Calculated lattice parameter a and Debye temperature for crystals of space group F-43m

Using EAM in LAMMPS 22 Jul 2025, the lattice parameter a and Debye temperature were calculated for 10 crystals of space group F-43m, and the results are tabulated below.

```
crystal,a (Å),elastic Debye temperature (K)
TiCu4Ag,6.93,332.3
TiNiWMo,6.25,359.2
ZrPd5,7.35,279.6
ZrAg5,7.59,249.0
AlNiWMo,6.28,281.7
TiAlPt4,7.32,214.7
TiCu4Pt,6.74,354.6
TiPt4Mo,7.28,250.6
TiTaAlMo,6.54,287.5
TiCu4W,6.82,359.6
```

- On the whole, the Debye temperature falls as the lattice parameter a rises.
- TiCu4W and AlNiWMo run against this: TiCu4W has the larger lattice parameter a (6.82 Å against 6.28 Å), yet its Debye temperature is higher, 359.6 K against 281.7 K.
- The 3 crystals that contain copper have a mean Debye temperature of 348.8 K, against 274.6 K for the others.